The table lists the effective hole mass, effective electron mass and band gap of 7 crystals of space group R3 that contain nitrogen. All values were calculated with mBJ in VASP. These calculations use structures that were relaxed with r2SCAN.

| crystal | hole mass (mₑ) | electron mass (mₑ) | band gap (eV) |
|---|---|---|---|
| Ga2InN3 | 0.54 | 0.191 | 1.958 |
| Ga5InN6 | 0.54 | 0.215 | 2.514 |
| Zr3Si3N8 | 1.96 | 1.100 | 3.223 |
| ScGa5N6 | 0.74 | 0.276 | 3.394 |
| Ga5BN6 | 0.64 | 0.279 | 3.425 |
| AlGa5N6 | 0.62 | 0.257 | 3.432 |
| Hf3Si3N8 | 2.09 | 0.961 | 3.908 |

- The largest effective electron mass in the table is that of Zr3Si3N8. The smallest is that of Ga2InN3.
- The effective electron mass and the effective hole mass tend to go together. A larger effective electron mass mostly comes with a larger effective hole mass.
- Compare Zr3Si3N8 with Hf3Si3N8. The effective electron mass of Zr3Si3N8 is larger, 1.100 mₑ against 0.961 mₑ. But the effective hole mass of Zr3Si3N8 is smaller, 1.96 mₑ against 2.09 mₑ.